Crystals of three elements compared by band gap, volume per atom and density

Below are 8 crystals of three elements. The band gap, volume per atom and density shown for them are PBE results from the unnamed code.

```
crystal,structure,band gap (eV),volume per atom (Å³),density (g/cm³)
Hf2TiN3,P-3m1,0.0,11.1,11.2
KMgF3,P6_3/mmc,2.1,15.8,2.5
ZnBe4Te,P-6m2,0.0,18.2,3.5
Al2BAs3,I-4m2,0.8,20.1,4.0
CaSn2Se3,I4/mmm,0.4,27.6,5.2
CdTeSe3,R-3m,0.0,28.6,5.5
NaAsTe3,R-3c,0.0,29.3,5.4
ScBBr6,P4/mnc,1.2,35.8,3.1
```

- Put the band gap next to the density. Where the band gap is larger, the density is mostly lower.
- Not every pair follows this. For CaSn2Se3, the band gap is 0.4 eV, above the 0.0 eV of ZnBe4Te. But the density of CaSn2Se3 is 5.2 g/cm³, which is higher than the 3.5 g/cm³ of ZnBe4Te.
- Take the 3 crystals that contain tellurium as one group. Their band gap averages 0.0 eV. Everything else averages 0.9 eV.